# A look at crystals that contain selenium through their Young's modulus, effective electron mass and formation energy

What follows is a table of 9 crystals that contain selenium. For each, the Young's modulus, effective electron mass and formation energy come from calculations with PBE+D3(BJ), carried out in the unnamed code.

```json
[
  {"crystal": "GaIn3TeSe3", "structure": "Cm", "Young's modulus (GPa)": 38, "electron mass (mₑ)": 0.1, "formation energy (eV/atom)": -0.4324},
  {"crystal": "In4Se3S", "structure": "R3m", "Young's modulus (GPa)": 39, "electron mass (mₑ)": 0.1, "formation energy (eV/atom)": -0.5020},
  {"crystal": "GaIn3SeS3", "structure": "Pm", "Young's modulus (GPa)": 42, "electron mass (mₑ)": 0.1, "formation energy (eV/atom)": -0.5809},
  {"crystal": "Sn2SeS3", "structure": "P3m1", "Young's modulus (GPa)": 55, "electron mass (mₑ)": 0.4, "formation energy (eV/atom)": -0.4925},
  {"crystal": "HfSnSe2S2", "structure": "P3m1", "Young's modulus (GPa)": 55, "electron mass (mₑ)": 0.4, "formation energy (eV/atom)": -0.9717},
  {"crystal": "W2TeSe3", "structure": "P-6m2", "Young's modulus (GPa)": 105, "electron mass (mₑ)": 0.4, "formation energy (eV/atom)": -0.4158},
  {"crystal": "W2Te3Se", "structure": "P-6m2", "Young's modulus (GPa)": 101, "electron mass (mₑ)": 0.4, "formation energy (eV/atom)": -0.1690},
  {"crystal": "MoSeS", "structure": "R3m", "Young's modulus (GPa)": 104, "electron mass (mₑ)": 0.6, "formation energy (eV/atom)": -0.8454},
  {"crystal": "W2Mo2TeSe6S", "structure": "P3m1", "Young's modulus (GPa)": 103, "electron mass (mₑ)": 0.7, "formation energy (eV/atom)": -0.5922}
]
```

The highest Young's modulus belongs to W2TeSe3 (105 GPa), while GaIn3TeSe3 has the lowest (38 GPa). There is a general tendency in the table for a larger effective electron mass to go along with a higher Young's modulus. One exception is W2Mo2TeSe6S. Its effective electron mass of 0.7 mₑ is larger than the 0.4 mₑ of W2TeSe3, but its Young's modulus, at 103 GPa, is lower than that of W2TeSe3, at 105 GPa. If we separate the 3 crystals that contain indium from the rest, the mean Young's modulus comes to 40 GPa for that group and 87 GPa for the others.